**Computed band gaps for crystals that contain oxygen**

The table lists the band gaps of 14 crystals that contain oxygen, calculated with HSE06@PBE in GPAW 26.7.0. The geometries were taken from an earlier relaxation with PBE. The column with the mean atomic mass follows from the formula alone.

\begin{tabular}{lrr}
\hline
crystal & mean atomic mass (u) & band gap (eV) \\
\hline
Ba2Hf2S3O3 (Fmmm) & 78 & 2.019 \\
NbAlO4 (Imm2) & 31 & 5.713 \\
Mg3ZnO4 (Cm) & 25 & 4.208 \\
YBi2ClO4 (P4/mmm) & 76 & 2.412 \\
RbNaH2O2 (Pm) & 24 & 4.228 \\
RbAlSiO4 (P6\_3) & 29 & 6.226 \\
RbKAl2Ge2O8 (P3) & 32 & 5.494 \\
Ca4B3SbO10 (Cm) & 26 & 4.024 \\
PbSbAsO6 (P312) & 56 & 3.105 \\
CdSiO3 (R32) & 38 & 3.204 \\
Mg2In2O5 (P6\_3/mmc) & 40 & 2.746 \\
SnSiO4 (Fmmm) & 35 & 4.027 \\
YNbO4 (P2\_1/c) & 41 & 4.044 \\
GeO2 (P6\_222) & 35 & 4.828 \\
\hline
\end{tabular}

In general, the band gap is smaller where the mean atomic mass is higher. GeO2 does not follow this tendency: its mean atomic mass is higher than that of Ca4B3SbO10 (35 u compared with 26 u), yet its band gap is larger (4.828 eV compared with 4.024 eV). Crystals that contain aluminium, 3 in this table, reach a mean band gap of 5.811 eV. The remaining crystals have a mean of 3.531 eV. Among these crystals, the band gap is largest for RbAlSiO4, at 6.226 eV, and smallest for Ba2Hf2S3O3, at 2.019 eV.